Worked example: the distance to the site's neighbours, change in volume per atom and substitution energy of point defects in crystals that contain tin

In this example we consider 9 point defects in crystals that contain tin. For each of them the distance to the site's neighbours, change in volume per atom and substitution energy were calculated at the MACE-MPA-0 level using MACE 0.3.16, and the results are collected in the following table.

```
crystal     crystal structure                      defect  mean distance to neighbours (Å)  change in volume (%)  substitution energy (eV)
GeSnTeSe                  R3m  Br-doped, cell of 28 atoms                             3.02                -0.821                    -0.376
Cu5Au3Sn8                P2/m  In-doped, cell of 32 atoms                             2.83                -0.158                    -0.036
Au4SnBi                    R3  Pb-doped, cell of 24 atoms                             3.39                -0.096                     0.005
GeSnTeS                   R3m  Sb-doped, cell of 28 atoms                             2.61                 0.038                     0.652
Hf5GaSn3             P6_3/mcm  Sc-doped, cell of 36 atoms                             3.00                 0.186                    -0.278
Si3Ge4Sn2C               Imm2  Al-doped, cell of 30 atoms                             2.46                 0.708                     0.042
Si5SnC6                  P31m  Ge-doped, cell of 36 atoms                             2.01                 0.864                     1.211
Si4SnC5                  P3m1  Bi-doped, cell of 40 atoms                             2.26                 1.176                     2.079
Ge3Sn                   P-3m1  In-doped, cell of 32 atoms                             2.71                 1.440                     0.549
```

Of the crystals in the table, Pb-doped Au4SnBi has the largest distance to the site's neighbours, 3.39 Å, and Ge-doped Si5SnC6 has the smallest, 2.01 Å. In most cases, a crystal whose distance to the site's neighbours is larger has a substitution energy that is lower. The trend does not hold for Pb-doped Au4SnBi and Sc-doped Hf5GaSn3. Although the distance to the site's neighbours of Pb-doped Au4SnBi is larger (3.39 Å compared with 3.00 Å), its substitution energy of 0.005 eV is higher than the -0.278 eV of Sc-doped Hf5GaSn3. In what follows, the defects carry no charge. Their energies assume that atoms are exchanged with the pure elements.